### Calculated effective electron mass, minimum direct gap and effective hole mass for crystals that contain aluminium

The table lists effective electron mass, minimum direct gap and effective hole mass for 10 crystals that contain aluminium. All values were calculated with rSCAN in GPAW. The crystal structures were relaxed beforehand with r2SCAN.

| crystal | electron mass (mₑ) | minimum direct gap (eV) | hole mass (mₑ) |
|---|---|---|---|
| AlGaIn2As4 (P-42m) | 0.1 | 0.711 | 0.12 |
| AlGa2In3P6 (Pm) | 0.1 | 1.563 | 0.25 |
| Al2Ga6AsP7 (P3m1) | 0.3 | 1.727 | 0.35 |
| Al6As5P (Pm) | 0.3 | 1.766 | 0.28 |
| Al2GeSe (I-42d) | 0.3 | 1.706 | 0.53 |
| Al2BAsP2 (I-4m2) | 0.3 | 1.112 | 0.30 |
| BeAl2P2S (P-6m2) | 0.4 | 1.331 | 0.42 |
| AlB2PN2 (I-4m2) | 0.4 | 1.611 | 0.39 |
| YAl5N6 (P-3m1) | 0.6 | 1.570 | 0.49 |
| TiMnAlPt (F-43m) | 0.9 | 0.616 | 0.45 |

In this table, the effective electron mass and the minimum direct gap show no clear relation. The minimum direct gap is largest for Al6As5P (1.766 eV) and smallest for TiMnAlPt (0.616 eV).